Zinc-doped crystals that contain sulfur and their substitution energy, change in volume per atom and distance to the site's neighbours

Calculations with UPET at the PET-OMat-S level furnish the substitution energy, change in volume per atom and distance to the site's neighbours of the 11 zinc-doped crystals that contain sulfur collected in the following table.

| crystal | crystal structure | defect | substitution energy (eV) | change in volume (%) | mean distance to neighbours (Å) |
|---|---|---|---|---|---|
| CuInS2 | P6_3/mmc | Zn-doped, cell of 32 atoms | 0.812 | -1.48 | 2.57 |
| GaCuSeS | I2_12_12_1 | Zn-doped, cell of 32 atoms | -0.021 | -0.21 | 2.41 |
| Mg3TeS2 | P3m1 | Zn-doped, cell of 24 atoms | 0.767 | -1.11 | 2.56 |
| Al2CdS4 | spinel | Zn-doped, cell of 28 atoms | -0.374 | -1.92 | 2.39 |
| AlInS3 | R32 | Zn-doped, cell of 30 atoms | 0.497 | -1.35 | 2.58 |
| BaBBiS4 | P-1 | Zn-doped, cell of 42 atoms | 0.978 | 1.65 | 2.22 |
| Co3S4 | Fd-3m | Zn-doped, cell of 28 atoms | -0.179 | 2.98 | 2.31 |
| Ti2CuS4 | spinel | Zn-doped, cell of 28 atoms | -0.319 | 1.24 | 2.31 |
| CuCSN | P6_3mc | Zn-doped, cell of 32 atoms | -0.208 | 0.94 | 1.93 |
| NiCuS2 | P3m1 | Zn-doped, cell of 36 atoms | -0.204 | 1.14 | 2.37 |
| LiAuS | Fddd | Zn-doped, cell of 24 atoms | 1.952 | 0.70 | 2.41 |

The extremes of distance to the site's neighbours are found in Zn-doped AlInS3 (2.58 Å) and Zn-doped CuCSN (1.93 Å). The change in volume per atom and the distance to the site's neighbours broadly move in opposite directions: where the one is larger, the other is usually smaller. The tendency does not hold for Zn-doped Mg3TeS2 and Zn-doped Al2CdS4. Although the change in volume per atom of Zn-doped Mg3TeS2 is larger (-1.11 % as against -1.92 %), its distance to the site's neighbours of 2.56 Å is larger than the 2.39 Å of Zn-doped Al2CdS4. In what follows the defects carry no charge, and the pure elements serve as the reference for atoms added or removed.